## Computed maximum atomic spin moment and density of states near the Fermi level across crystals that contain nickel

This table contains 8 crystals that contain nickel and their maximum atomic spin moment and density of states near the Fermi level, each calculated with optB86b-vdW in VASP.

```
crystal	structure	max. spin moment of an atom (μB)	DOS within 0.2 eV of the Fermi level (states/eV per atom)
MnNi4Ge3	Im-3m	3.35	0.6
FeNi3	Cu3Au type	2.83	0.8
FeNi	CsCl type	2.69	1.6
ZnCrFeNi	P4mm	2.66	1.4
FeCoNi2	Pmm2	2.57	1.0
Fe2Ni	Cmme	2.39	1.1
Mn2Ni	P4/nmm	0.95	1.4
Ni3Pt	Cu3Au type	0.68	1.7
```

Crystals with a larger maximum atomic spin moment tend to have a lower density of states near the Fermi level. FeNi and Fe2Ni run against this tendency: FeNi has the larger maximum atomic spin moment (2.69 μB against 2.39 μB), yet its density of states near the Fermi level is higher (1.6 states/eV per atom against 1.1 states/eV per atom).